# Table of outward shift of the neighbours and maximum shift of a host atom for point defects in crystals that contain titanium

The table lists the outward shift of the neighbours and maximum shift of a host atom of 16 point defects in crystals that contain titanium, calculated with PET-OMat-S+D3(BJ) in UPET 0.3.1.

| crystal | crystal structure | defect | mean outward shift of neighbours (Å) | max. shift of a host atom (Å) |
|---|---|---|---|---|
| Hf2TiVO8 | P2/m | Hf vacancy, cell of 23 atoms | 0.141 | 0.2 |
| Ba3TiFe2O9 | P-3m1 | Fe vacancy (site 3 of 3), cell of 29 atoms | 0.190 | 0.2 |
| TiO2 | Fd-3m | Ti vacancy, cell of 23 atoms | −0.029 | 0.0 |
| HfTi3O8 | P2 | Ti vacancy (site 3 of 3), cell of 23 atoms | 0.114 | 0.3 |
| TiSn2Se3S3 | P3m1 | Sn vacancy (site 1 of 2), cell of 35 atoms | 0.114 | 1.8 |
| HfTiSeS3 | P3m1 | S vacancy (site 2 of 3), cell of 23 atoms | 0.036 | 0.0 |
| SrLiTiH6 | F-43m | Sr vacancy, cell of 35 atoms | 0.249 | 0.5 |
| Zr2HfTiO8 | I-4 | Ti vacancy, cell of 47 atoms | 0.256 | 0.3 |
| TiSnSeS3 | P3m1 | Sn-on-Ti antisite, cell of 24 atoms | 0.114 | 0.2 |
| Hf2TiS6 | C2/m | Ti-on-Hf antisite, cell of 27 atoms | −0.083 | 0.1 |
| TiS2 | Fd-3m | S vacancy, cell of 23 atoms | 0.295 | 0.3 |
| TiSiO4 | Cmmm | Ti-on-Si antisite, −2% biaxial strain in the (001) plane, cell of 24 atoms | 0.123 | 0.2 |
| ZrTiS4 | P-3m1 | Zr-on-Ti antisite, cell of 24 atoms | 0.095 | 0.1 |
| TiAlIrRu | P4mm | Ti-on-Al antisite, cell of 32 atoms | 0.009 | 0.1 |
| ZrHf4Ti3S16 | P-3m1 | Hf vacancy (site 2 of 2), cell of 23 atoms | −0.017 | 0.0 |
| Zr2TiSe4S2 | P3m1 | Se vacancy (site 1 of 4), cell of 35 atoms | 0.040 | 0.0 |

Outward shift of the neighbours ranges from −0.083 Å for the Ti-on-Hf antisite in Hf2TiS6 to 0.295 Å for the S vacancy in TiS2. Where the maximum shift of a host atom is larger, the outward shift of the neighbours is mostly larger too. The tendency fails for the Sn vacancy in TiSn2Se3S3 and the Fe vacancy in Ba3TiFe2O9. Although the Sn vacancy in TiSn2Se3S3 has the larger maximum shift of a host atom (1.8 Å against 0.2 Å), its outward shift of the neighbours is smaller (0.114 Å against 0.190 Å).